Listed below are the maximum gap near the Fermi level and change in volume per atom of 10 point defects in crystals that contain antimony, as obtained from calculations at the r2SCAN+D3(BJ) level with VASP.

| crystal | crystal structure | defect | max. gap near the Fermi level (eV) | change in volume (%) |
|---|---|---|---|---|
| Na3Sb | P6_3/mmc | Pb-doped, cell of 24 atoms | 0.96 | 1.1 |
| Sb2Te2Se | R3m | Pb-doped, cell of 35 atoms | 0.51 | 0.4 |
| BiSbTe3 | R3m | 14.3% Pb | 0.50 | 0.0 |
| Sb2Se3 | Pnma | Hg-doped, cell of 40 atoms | 0.89 | -0.2 |
| SbSeI | Pnma | 12.5% Te | 0.87 | -0.4 |
| BiSbTeSe2 | R3m | 14.3% Ti | 0.68 | -0.8 |
| Sb2Te3 | R-3m | Cd-doped, cell of 35 atoms | 0.57 | -1.3 |
| Sb6Te8Se | Cm | 4.17% As | 0.32 | -1.7 |
| BiSb3Te6 | R3m | As-doped, cell of 30 atoms | 0.31 | -2.2 |
| Sb2TeSe2 | R-3m | Si-doped, cell of 35 atoms | 0.42 | -2.2 |

A positive relation between change in volume per atom and maximum gap near the Fermi level is apparent. Crystals whose change in volume per atom is larger generally have a larger maximum gap near the Fermi level, though not in every case. Pb-doped Sb2Te2Se and SbSeI with 12.5% Te go against this tendency. Pb-doped Sb2Te2Se has the larger change in volume per atom of the two (0.4 % against -0.4 %). Yet its maximum gap near the Fermi level is smaller: 0.51 eV against 0.87 eV.